## Table of surface energy, density of states near the Fermi level and mean nearest-neighbour distance: films that contain nickel

Below are surface energy, density of states near the Fermi level and mean nearest-neighbour distance for 10 films that contain nickel. The values come from PBEsol calculations run in VASP.

```
crystal	crystal structure	film	surface energy (J/m²)	DOS within 0.2 eV of the Fermi level (states/eV per atom)	mean nearest-neighbour distance (Å)
NiTeSe(11-20)	P3m1	9.3 Å	0.8	0.51	2.3638
NiPtSi2(110)	P4mm	9.2 Å	0.9	0.23	2.3429
Ni2Ge(11-20)	P6_3/mmc	7.9 Å	1.5	0.67	2.3498
GaNiIrBi(010)	Pmn2_1	10.5 Å	1.5	0.66	2.4866
TiAlCoNi(110)	P4mm	4.1 Å	1.8	0.80	2.3937
CoNiCu2(110)	Pmmm	8.1 Å	1.9	1.13	2.3872
Al5CoNi2Rh2(100)	C2/m	5.9 Å	2.0	0.31	2.3875
ZrVNi4(100)	C2/m	15.5 Å	2.4	0.74	2.4590
Fe2Ni3Pt(110)	P4/mmm	3.6 Å	2.5	1.13	2.4021
NiW(110)	P4/mmm	7.5 Å	3.0	0.92	2.5226
```

3.0 J/m² for NiW(110) is the highest surface energy listed. The lowest is 0.8 J/m², for NiTeSe(11-20). The table shows a tendency: a higher surface energy goes mostly with a larger mean nearest-neighbour distance. Against the trend, Al5CoNi2Rh2(100) has a higher surface energy than GaNiIrBi(010), 2.0 J/m² against 1.5 J/m², and a mean nearest-neighbour distance that is smaller, 2.3875 Å against 2.4866 Å.